## Calculated Poisson's ratio, formation energy and Young's modulus of crystals of four elements

The following table contains calculated values of the Poisson's ratio, formation energy and Young's modulus for 14 crystals of four elements. The calculations were performed in VASP 6.6.1 with LDA.

| crystal | Poisson's ratio | formation energy (eV/atom) | Young's modulus (GPa) |
|---|---|---|---|
| Cs4WTeO6 (P3) | 0.404 | -1.881 | 15.35 |
| Cd4TeSe2S (Pm) | 0.369 | -0.510 | 44.65 |
| AlTlAsP (Pmm2) | 0.293 | -0.155 | 84.12 |
| AlGaIn2As4 (Pmm2) | 0.281 | -0.281 | 87.95 |
| AlGaSbAs (P3m1) | 0.271 | -0.238 | 90.26 |
| Al3SbAsP (Imm2) | 0.277 | -0.356 | 96.00 |
| Al3Ga3As5P (P3m1) | 0.260 | -0.408 | 111.85 |
| AlGa3P2N2 (Cmm2) | 0.273 | -0.496 | 173.10 |
| MgZnSn2O6 (R3) | 0.322 | -2.182 | 184.04 |
| BaCaSn2O6 (P4/mmm) | 0.272 | -2.536 | 232.76 |
| YScIn2N4 (P2/m) | 0.276 | -1.088 | 264.18 |
| YAlIn2N4 (P2/m) | 0.255 | -0.786 | 269.51 |
| Ba2TiSnO6 (Fm-3m) | 0.245 | -3.075 | 275.02 |
| Sc2AlInN4 (Pmmm) | 0.221 | -1.453 | 373.61 |

The data indicate that Poisson's ratio and Young's modulus tend to move in opposite directions. A higher Poisson's ratio is mostly accompanied by a lower Young's modulus. One exception is MgZnSn2O6, compared with AlGaSbAs. Although the Poisson's ratio of MgZnSn2O6 is higher (0.322 against 0.271), its Young's modulus (184.04 GPa) is higher than that of AlGaSbAs (90.26 GPa).